## Minimum optical phonon frequency and Debye temperature for a set of crystals of space group I-4

Here we compare 11 crystals of space group I-4. For each one the table gives the minimum optical phonon frequency and Debye temperature. The values come from PET-OMAD-S+D3(BJ) calculations in UPET.

```
crystal     min. optical phonon at Γ (cm⁻¹)  elastic Debye temperature (K)
Al5AsP4                               126.5                          471.5
Si5GeC4                               208.1                          768.5
BiPS4                                  52.4                          232.4
SiGe5N8                               148.5                          645.9
InPS4                                  85.3                          275.4
Zn2SiGeSb4                             50.7                          246.7
LiAlSi2N4                             357.3                          943.2
NaAlSi2N4                             244.6                          742.9
AlCuSi2N4                             153.2                          795.7
AlAgSi2N4                             121.5                          666.2
Mg2SiSnN4                             218.3                          556.1
```

Crystals with a higher Debye temperature mostly have a higher minimum optical phonon frequency as well. An exception is AlCuSi2N4 against NaAlSi2N4: AlCuSi2N4 has the higher Debye temperature of the two (795.7 K against 742.9 K), yet its minimum optical phonon frequency of 153.2 cm⁻¹ is lower than that of NaAlSi2N4 (244.6 cm⁻¹). The 8 crystals that contain silicon have a mean Debye temperature of 670.6 K. The others have a mean of 326.4 K.